Crystals of space group P-31m, calculated band gap, lattice parameter a and effective hole mass

For 10 crystals of space group P-31m, the band gap, lattice parameter a and effective hole mass were computed at the r2SCAN+D3(BJ) level in VASP 6.6.1 and are listed here.

```json
[
  {"crystal": "GeBiTe3", "band gap (eV)": 0.5, "a (Å)": 7.3560, "hole mass (mₑ)": 0.372},
  {"crystal": "GeSn2Se6", "band gap (eV)": 0.6, "a (Å)": 6.4970, "hole mass (mₑ)": 0.405},
  {"crystal": "InSiTe3", "band gap (eV)": 0.7, "a (Å)": 7.0741, "hole mass (mₑ)": 0.398},
  {"crystal": "AlSnTe3", "band gap (eV)": 0.8, "a (Å)": 7.1269, "hole mass (mₑ)": 0.531},
  {"crystal": "ScSiTe3", "band gap (eV)": 0.8, "a (Å)": 7.0166, "hole mass (mₑ)": 0.302},
  {"crystal": "SiBiTe3", "band gap (eV)": 1.0, "a (Å)": 7.2909, "hole mass (mₑ)": 0.662},
  {"crystal": "ZrPt2S6", "band gap (eV)": 1.2, "a (Å)": 6.0522, "hole mass (mₑ)": 0.725},
  {"crystal": "Zr2HfS6", "band gap (eV)": 1.2, "a (Å)": 6.3272, "hole mass (mₑ)": 0.793},
  {"crystal": "HfPt2S6", "band gap (eV)": 1.3, "a (Å)": 6.0503, "hole mass (mₑ)": 0.705},
  {"crystal": "Zr2PtS6", "band gap (eV)": 1.5, "a (Å)": 6.1712, "hole mass (mₑ)": 1.064}
]
```

The largest lattice parameter a in the table was found for GeBiTe3, at 7.3560 Å. The smallest lattice parameter a was that of HfPt2S6, at 6.0503 Å. In most cases, the crystals with the larger lattice parameter a showed the smaller band gap.

SiBiTe3 and GeSn2Se6 went against the tendency. The lattice parameter a was larger for SiBiTe3 (7.2909 Å) than for GeSn2Se6 (6.4970 Å), while the band gap of SiBiTe3 (1.0 eV) was larger than that of GeSn2Se6 (0.6 eV). The 5 crystals that contain tellurium had a mean lattice parameter a of 7.1729 Å, the others one of 6.2196 Å.